Here we have 11 crystals that contain tantalum, and the table gives their volume per atom and formation energy as we calculate them with vdW-DF in SIESTA. The formula alone fixes the mean atomic mass, so that column needs no calculation.

```
crystal	mean atomic mass (u)	volume per atom (Å³)	formation energy (eV/atom)
TaRuW2 (F-43m)	162	16.5	-0.05
TaVW2 (Pmmm)	150	16.4	-0.06
TaNbW2 (F-43m)	160	17.4	-0.07
TaCo (CsCl type)	120	15.0	-0.11
HfTaC2 (P-4m2)	96	15.3	-0.45
TaAl3Ni2 (P4/mmm)	63	14.1	-0.50
Ta2Nb4C3N3 (P3m1)	68	11.3	-0.95
Ta2NbCN2 (Cm)	82	12.1	-1.06
TiTa2CN2 (Cm)	75	11.8	-1.10
ZrTa2CN2 (Cm)	82	12.8	-1.12
YTaO4 (C2/c)	56	13.0	-3.54
```

If we compare any two crystals, the one with the higher formation energy most often has the larger volume per atom as well. Ta2Nb4C3N3 breaks this: its formation energy is -0.95 eV/atom against -3.54 eV/atom for YTaO4, so it has the higher formation energy, yet its volume per atom of 11.3 Å³ is smaller than the 13.0 Å³ of YTaO4. If we split the table, the 3 crystals that contain tungsten average 16.8 Å³ in volume per atom, while the rest average 13.2 Å³.